Below are elastic constant C13, elastic constant C11 and mean nearest-neighbour distance of 7 crystals that contain lead, calculated with SevenNet-l3i5 using SevenNet.

| crystal | structure | C13 (GPa) | C11 (GPa) | mean nearest-neighbour distance (Å) |
|---|---|---|---|---|
| CaHf2PbO6 | P4/mmm | 83.2 | 334.44 | 2.234 |
| HfTiPb2O6 | P4/mmm | 102.7 | 281.46 | 2.172 |
| Sr2SnPbO6 | P4/mmm | 61.9 | 233.77 | 2.244 |
| SnPbBi2O6 | R-3 | 27.5 | 115.37 | 2.202 |
| GePb2S3 | P-3m1 | 45.6 | 95.10 | 2.887 |
| ZnPbS2 | R-3m | 48.9 | 65.33 | 2.702 |
| CdPbTe2 | R3m | 21.1 | 34.70 | 2.944 |

As a rule, the entries with a higher elastic constant C11 are those with a smaller mean nearest-neighbour distance. The trend does not hold for CaHf2PbO6 and HfTiPb2O6. Although the elastic constant C11 of CaHf2PbO6 is higher (334.44 GPa versus 281.46 GPa), its mean nearest-neighbour distance is larger (2.234 Å versus 2.172 Å). At the top of the range in mean nearest-neighbour distance stands CdPbTe2 with 2.944 Å. At the bottom stands HfTiPb2O6 with 2.172 Å.